# Electron mean free path at 300 K and product of resistivity and mean free path for a set of crystals of space group P4/mmm

For each of 12 crystals of space group P4/mmm, the table lists the electron mean free path at 300 K and product of resistivity and mean free path. These are computed values, obtained with PBEsol as implemented in the unnamed plane-wave code.

| crystal | electron mean free path at 300 K (nm) | resistivity × mean free path (×10⁻¹⁶ Ω m²) |
|---|---|---|
| TiIr2W | 4.9 | 7.27 |
| AlCo2W | 16.2 | 12.47 |
| TiTaC2 | 7.2 | 9.29 |
| CoNiSi4 | 21.9 | 14.69 |
| TiAlMo2 | 5.0 | 10.21 |
| Al3NiRh2 | 22.4 | 12.09 |
| HfNbC2 | 6.0 | 10.03 |
| In2Au | 7.8 | 12.04 |
| TaAl2Rh | 6.8 | 10.99 |
| In2Ir | 16.4 | 15.91 |
| TaAl3 | 9.5 | 11.36 |
| Al2CuRu | 15.5 | 11.97 |

Crystals with a longer electron mean free path at 300 K mostly have a larger product of resistivity and mean free path as well. Compare TiTaC2 with TiAlMo2. The electron mean free path at 300 K of TiTaC2 is longer (7.2 nm against 5.0 nm), while its product of resistivity and mean free path is smaller (9.29 ×10⁻¹⁶ Ω m² against 10.21 ×10⁻¹⁶ Ω m²), contrary to the tendency.